# Crystals of space group C222 that contain phosphorus: band gap, lattice parameter b, lattice parameter a and formation energy

Below are 9 crystals of space group C222 that contain phosphorus. For each one the table gives the band gap, lattice parameter b, lattice parameter a and formation energy, as calculated with PBEsol in Quantum ESPRESSO.

```
crystal       band gap (eV)  b (Å)   a (Å)  formation energy (eV/atom)
Al2BP3                0.898  15.35  5.1118                     −0.3545
Ga6AsP5               1.363  16.41  5.4725                     −0.3881
Al6AsP5               1.324  16.50  5.5029                     −0.5526
Al4GaInP6             1.484  16.53  5.5342                     −0.4813
Al4Cu2AsPSe4          0.770  16.72  5.5389                     −0.5562
Ga4Cu2AsPSe4          0.000  16.73  5.5446                     −0.4118
Sc4Cu2AsPSe4          0.481  17.09  5.8538                     −0.9167
In4Cu2AsPSe4          0.000  17.35  5.8707                     −0.3308
In6AsP5               0.386  17.72  5.9101                     −0.2050
```

At the top end of the lattice parameter a range sits In6AsP5 with 5.9101 Å, and at the bottom end sits Al2BP3 with 5.1118 Å. The ranking by lattice parameter a and the ranking by lattice parameter b are identical for every crystal in the table.

Band gaps calculated with PBEsol tend to fall short of measured band gaps.